For 16 crystals with the bcc structure, the density, Fermi velocity, volume per atom and density of states near the Fermi level were calculated in the unnamed plane-wave code at the r2SCAN level and are listed in the table.

| crystal | density (g/cm³) | mean Fermi velocity (×10⁵ m/s) | volume per atom (Å³) | DOS within 0.2 eV of the Fermi level (states/eV per atom) |
|---|---|---|---|---|
| Au | 18.6 | 14.74 | 17.6 | 0.3 |
| Ag | 10.3 | 14.45 | 17.4 | 0.3 |
| Cu | 9.2 | 11.28 | 11.5 | 0.3 |
| W | 19.2 | 8.55 | 15.9 | 0.4 |
| Sn | 7.3 | 15.46 | 26.8 | 0.6 |
| K | 0.8 | 9.13 | 76.4 | 0.7 |
| Rb | 1.5 | 8.25 | 94.6 | 0.8 |
| Re | 20.8 | 8.26 | 14.8 | 0.9 |
| Co | 8.9 | 5.00 | 11.0 | 0.9 |
| Ir | 21.5 | 5.81 | 14.8 | 1.1 |
| Ra | 5.2 | 4.00 | 72.8 | 1.1 |
| Rh | 11.9 | 4.56 | 14.3 | 1.4 |
| Nb | 8.6 | 5.86 | 18.0 | 1.4 |
| Zr | 6.6 | 4.11 | 22.9 | 1.8 |
| Lu | 9.8 | 2.83 | 29.6 | 2.1 |
| La | 6.0 | 2.94 | 38.2 | 2.7 |

Across the table the volume per atom ranges from 11.0 Å³ for Co to 94.6 Å³ for Rb. Sorting by volume per atom roughly reverses the order by density: a larger volume per atom mostly goes with a lower density.

An exception appears with Au, whose volume per atom of 17.6 Å³ exceeds that of Co (11.0 Å³). Its density, 18.6 g/cm³, is nevertheless higher than that of Co, 8.9 g/cm³. Density equals mean atomic mass divided by volume per atom. For Au the volume per atom is larger than for Co, but the mean atomic mass is higher, 197 u against 59 u, which makes Au the denser of the two. A further case is W against Cu: volume per atom of 15.9 Å³ for W and 11.5 Å³ for Cu, so W has the larger volume per atom, whereas the density of W is higher (19.2 g/cm³ against 9.2 g/cm³). W has the larger volume per atom but still the higher density. The reason is its mean atomic mass of 184 u, against 64 u for Cu. Density is mass over volume, and here the mass difference dominates. Close in volume per atom (17.6 Å³ against 17.4 Å³), Au and Ag still differ clearly in density (18.6 g/cm³ against 10.3 g/cm³).